I run PBE calculations in GPAW for 10 crystals that contain magnesium, and the table shows the resulting mean nearest-neighbour distance and band gap.

| crystal | mean nearest-neighbour distance (Å) | band gap (eV) |
|---|---|---|
| MgHfO3 (R3m) | 2.0095 | 1.95 |
| MgIn2Se4 (spinel) | 2.6654 | 0.75 |
| MgAl5 (C2/m) | 2.8811 | 0.00 |
| LiMg2In2Pd3 (P-4m2) | 2.7999 | 0.00 |
| MgAl (P4/mmm) | 3.0074 | 0.00 |
| Mg4Ag3Au (Im-3m) | 2.8778 | 0.00 |
| Mg3In3SiGe (P1) | 2.8009 | 0.00 |
| MgAl (Imma) | 2.9909 | 0.00 |
| La2MgCu (P4/mmm) | 3.2409 | 0.00 |
| Mg2PdPt (Heusler) | 2.7510 | 0.00 |

The mean nearest-neighbour distance ranges from 2.0095 Å for MgHfO3 up to 3.2409 Å for La2MgCu. I see a tendency for the band gap to be smaller in crystals whose mean nearest-neighbour distance is larger.